# Calculated effective hole masses of crystals of four elements

The effective hole masses reported here for 8 crystals of four elements are calculated values. They were obtained with GPAW 26.7.0, using PBEsol. The mean atomic mass depends only on the chemical formula and is therefore not a result of the calculations.

```
crystal     structure  mean atomic mass (u)  hole mass (mₑ)
RbSO2F         P2_1/m                 33.70             3.8
Be3CdSe3S         R3m                 51.05             0.5
GePbH2O4        I-42d                 43.23             1.9
Ba4NaBi3O      I4/mcm                135.03             0.6
Zn2AlAgSe4      I-42m                 72.69             0.3
Cs2YAgCl6       Fm-3m                 67.53             0.8
Mg2SiSnN4          Pc                 31.43             1.1
AlGaIn2S6       P-6m2                 51.87             0.8
```

In general, a higher mean atomic mass is accompanied by a smaller effective hole mass. Counter to this tendency, the effective hole mass of Cs2YAgCl6 (0.8 mₑ) is larger than that of Be3CdSe3S (0.5 mₑ), even though the mean atomic mass of Cs2YAgCl6 is higher (67.53 u vs 51.05 u). The 3 crystals that contain oxygen have a mean effective hole mass of 2.1 mₑ, whereas the mean for the remaining crystals is 0.7 mₑ. Calculations of this kind do not show whether all of these crystals can be made, and some of them exist only on paper.